Calculated transverse speed of sound, volume per atom, Young's modulus and Poisson's ratio of crystals that contain aluminium

We report here the transverse speed of sound, volume per atom, Young's modulus and Poisson's ratio of 11 crystals that contain aluminium. Each value comes from a PET-OMat-S calculation run in UPET.

| crystal | transverse speed of sound (km/s) | volume per atom (Å³) | Young's modulus (GPa) | Poisson's ratio |
|---|---|---|---|---|
| Al3GaRu2 (C2) | 3.54 | 14.143 | 220 | 0.2718 |
| Mg2VAlO6 (Cc) | 3.94 | 11.784 | 127 | 0.2975 |
| Al2CoCu (Pmc2_1) | 2.93 | 12.716 | 132 | 0.3332 |
| Al6Co2Cu3Rh (Cmmm) | 3.07 | 12.717 | 156 | 0.3217 |
| AlGa5As4P2 (P1) | 3.04 | 22.742 | 102 | 0.2380 |
| Al2TeS2 (I4_1md) | 2.35 | 26.287 | 42 | 0.2170 |
| Ti4AlCoN2 (P-6m2) | 4.13 | 12.478 | 221 | 0.2756 |
| Al4Ga4AsN7 (Cm) | 4.29 | 12.390 | 217 | 0.2559 |
| Al2SnPbO6 (Fm-3m) | 3.26 | 10.859 | 198 | 0.2800 |
| Al3InCo2Ni2 (I4mm) | 2.94 | 12.774 | 160 | 0.3245 |
| Sc2AlGaN4 (Cm) | 5.01 | 10.420 | 301 | 0.2460 |

Comparing the volume per atom with the Poisson's ratio across the table reveals no consistent pattern. Of all entries, Al2TeS2 shows the lowest Poisson's ratio, 0.2170, and Al2CoCu the highest, 0.3332.